I calculated the volume per atom, formation energy and density of 9 crystals of space group P2_1 with MACE-MPA-0 in MACE. The results are in the table. The mean atomic mass is not an output of the calculations but is fixed by the formula.

```
crystal  volume per atom (Å³)  formation energy (eV/atom)  density (g/cm³)  mean atomic mass (u)
AlPO4                   16.37                     −2.8370            2.062                  20.3
CrFeSi2                 11.78                     −0.3846            5.779                  41.0
MnMoSi2                 13.56                     −0.4070            6.338                  51.8
Al2CoRu                 13.16                     −0.4358            6.751                  53.5
Co2SiGe                 11.54                     −0.3911            7.864                  54.6
Fe2BSb                  13.90                      0.1728            7.293                  61.1
CoNiGe2                 12.58                     −0.2033            8.678                  65.7
MnMoGe2                 14.87                     −0.1641            8.270                  74.0
InCo2Sb                 15.81                      0.1330            9.304                  88.6
```

AlPO4 has the largest volume per atom in the table (16.37 Å³). The smallest volume per atom belongs to Co2SiGe (11.54 Å³). In this table the volume per atom and the mean atomic mass show no clear relation.